**Computed Debye temperature and minimum optical phonon frequency of crystals of space group Pnma**

We report the Debye temperature and minimum optical phonon frequency of 11 crystals of space group Pnma. All values were obtained from MACE-MPA-0 calculations performed with MACE 0.3.16.

```json
[
  {"crystal": "MgHfO3", "elastic Debye temperature (K)": 528, "min. optical phonon at Γ (cm⁻¹)": -112.4},
  {"crystal": "MgRuO3", "elastic Debye temperature (K)": 493, "min. optical phonon at Γ (cm⁻¹)": -78.1},
  {"crystal": "ZnTeO4", "elastic Debye temperature (K)": 268, "min. optical phonon at Γ (cm⁻¹)": -51.5},
  {"crystal": "TlSbS3", "elastic Debye temperature (K)": 141, "min. optical phonon at Γ (cm⁻¹)": 19.8},
  {"crystal": "MgAgP", "elastic Debye temperature (K)": 243, "min. optical phonon at Γ (cm⁻¹)": 25.5},
  {"crystal": "GaSnBO4", "elastic Debye temperature (K)": 398, "min. optical phonon at Γ (cm⁻¹)": 70.9},
  {"crystal": "Nb3C2", "elastic Debye temperature (K)": 491, "min. optical phonon at Γ (cm⁻¹)": 72.1},
  {"crystal": "HfTaSi", "elastic Debye temperature (K)": 366, "min. optical phonon at Γ (cm⁻¹)": 81.7},
  {"crystal": "HfNbSi", "elastic Debye temperature (K)": 399, "min. optical phonon at Γ (cm⁻¹)": 82.0},
  {"crystal": "TiTaSi", "elastic Debye temperature (K)": 431, "min. optical phonon at Γ (cm⁻¹)": 93.7},
  {"crystal": "YGaO3", "elastic Debye temperature (K)": 544, "min. optical phonon at Γ (cm⁻¹)": 103.3}
]
```

For the crystals listed, the Debye temperature shows no evident dependence on the minimum optical phonon frequency. Among the crystals considered, YGaO3 has the highest minimum optical phonon frequency (103.3 cm⁻¹), while MgHfO3 has the lowest (-112.4 cm⁻¹). For the 3 entries that contain magnesium, the mean minimum optical phonon frequency amounts to -55.0 cm⁻¹, as against 59.0 cm⁻¹ for the rest. The phonon frequencies are tabulated with imaginary values reported as negative numbers. Any such value signals that the structure is not stable in this configuration.